### Density, width of the top valence band and minimum direct gap for a set of crystals that contain chromium

The table lists density, width of the top valence band and minimum direct gap for 6 crystals that contain chromium, calculated with PBEsol in the unnamed plane-wave code. The column for mean atomic mass is computed from the formula alone.

```
crystal,density (g/cm³),mean atomic mass (u),top valence band width (eV),minimum direct gap (eV)
Sr2CrOsO6 (R-3),7.38,51.35,1.85,0.39
CrAgSe2 (R3m),6.53,79.45,1.85,0.65
CrAgO2 (R-3m),6.80,47.97,3.19,0.76
CrI3 (BiI3 type),6.03,108.17,0.92,1.06
CrAuO2 (R-3m),9.93,70.24,2.78,1.14
CuCrO2 (R-3m),5.71,36.88,1.92,1.16
```

Crystals with a larger width of the top valence band tend to have a lower mean atomic mass. CrAgO2 and CuCrO2 do not follow this tendency. CrAgO2 has the larger width of the top valence band (3.19 eV against 1.92 eV), but its mean atomic mass is higher (47.97 u against 36.88 u).